The table below lists the defect formation energy, maximum shift of a host atom and outward shift of the neighbours of 7 point defects in crystals that contain niobium, all calculated with PBE in the unnamed code.

```
crystal    crystal structure                                      defect  defect formation energy (eV)  max. shift of a host atom (Å)  mean outward shift of neighbours (Å)
NbWS4                      –         Nb vacancy, sheet, cell of 35 atoms                         6.887                           0.09                                  0.06
NbN                   I4_1md                 N vacancy, cell of 35 atoms                         4.055                           0.03                                  0.02
NbCr2            cubic Laves                Cr vacancy, cell of 23 atoms                         2.606                           0.08                                 −0.08
Nb2CN                   Imm2                Nb vacancy, cell of 31 atoms                         4.140                           0.20                                  0.15
Ta2NbCN2                  Pm  Ta vacancy (3-fold site), cell of 35 atoms                         5.085                           0.19                                  0.14
Zr3NbO8                 Pmm2   O vacancy (site 2 of 6), cell of 23 atoms                         5.645                           0.12                                 −0.09
TiNb3C2N2              P-6m2                 N vacancy, cell of 31 atoms                         2.000                           0.15                                  0.03
```

Knowing the outward shift of the neighbours of a crystal in this table tells one little about its defect formation energy. In this set, the N vacancy in TiNb3C2N2 has the lowest defect formation energy, at 2.000 eV, and the Nb vacancy in NbWS4 the highest defect formation energy, at 6.887 eV. All defects are taken as neutral, with energies referred to the pure elements for any atoms added or removed.